## Computed lattice thermal conductivity at 300 K, Young's modulus and Debye temperature of crystals that contain beryllium

Using the unnamed code with PBEsol, I obtained lattice thermal conductivity at 300 K, Young's modulus and Debye temperature for 6 crystals that contain beryllium. These are listed in the table.

| crystal | structure | lattice thermal conductivity at 300 K (W/(m K)) | Young's modulus (GPa) | elastic Debye temperature (K) |
|---|---|---|---|---|
| BeCd5Te4Se2 | P3m1 | 3.11 | 41.78 | 177 |
| BeHg2S3 | Imm2 | 2.02 | 66.84 | 234 |
| ZnBeTe2 | Pmc2_1 | 17.76 | 77.60 | 268 |
| Zn3Be2SeS4 | I-4m2 | 24.18 | 108.51 | 417 |
| ZnBeS2 | Pmc2_1 | 24.07 | 118.02 | 475 |
| ZnBeS2 | I-42d | 21.09 | 121.77 | 483 |

The order by Debye temperature and the order by Young's modulus are identical, without exception. The largest value of Young's modulus in this set, 121.77 GPa, is that of ZnBeS2 (I-42d). The smallest, 41.78 GPa, is that of BeCd5Te4Se2.